### Results for crystals that contain arsenic: elastic constant C44, Debye temperature and bulk modulus

This report covers 14 crystals that contain arsenic. For each of them I calculated the elastic constant C44, Debye temperature and bulk modulus with AM05 in SIESTA, and the table gives the values.

\begin{tabular}{lrrr}
\hline
crystal & C44 (GPa) & elastic Debye temperature (K) & bulk modulus (GPa) \\
\hline
AlGaInAs3 (P3m1) & 31 & 308.26 & 63.2 \\
MoSiAs (P4/nmm) & 98 & 474.81 & 175.6 \\
MgZr2As3Cl (P4/mmm) & 27 & 354.76 & 86.5 \\
InAs (zinc blende) & 35 & 238.48 & 53.2 \\
NbAs (I4\_1md) & 92 & 441.31 & 177.2 \\
AlGaIn2As4 (P-42m) & 43 & 288.93 & 60.6 \\
MgSn2As2 (R-3m) & 35 & 262.91 & 52.2 \\
BAsO4 (I-4) & 50 & 485.61 & 54.7 \\
RbMg4As2P (P4/mmm) & 5 & 253.92 & 26.3 \\
GaAlAs2 (R3m) & 37 & 357.20 & 69.7 \\
CsMg4As2P (P4/mmm) & 13 & 282.93 & 29.2 \\
GaAs (wurtzite) & 35 & 330.38 & 66.2 \\
Al4AsP3 (P-4m2) & 57 & 486.65 & 79.6 \\
YAs (rock salt) & 41 & 358.56 & 83.7 \\
\hline
\end{tabular}

- Broadly, a crystal with a higher Debye temperature also has a higher bulk modulus in these results.
- I note an exception in BAsO4 compared with MgZr2As3Cl: its Debye temperature is higher (485.61 K versus 354.76 K), while its bulk modulus is lower (54.7 GPa versus 86.5 GPa).
- NbAs comes out with the highest bulk modulus in the table, 177.2 GPa, while the lowest bulk modulus, 26.3 GPa, belongs to RbMg4As2P.
- The 3 crystals that contain phosphorus have a mean bulk modulus of 45.0 GPa, while the others average 85.7 GPa.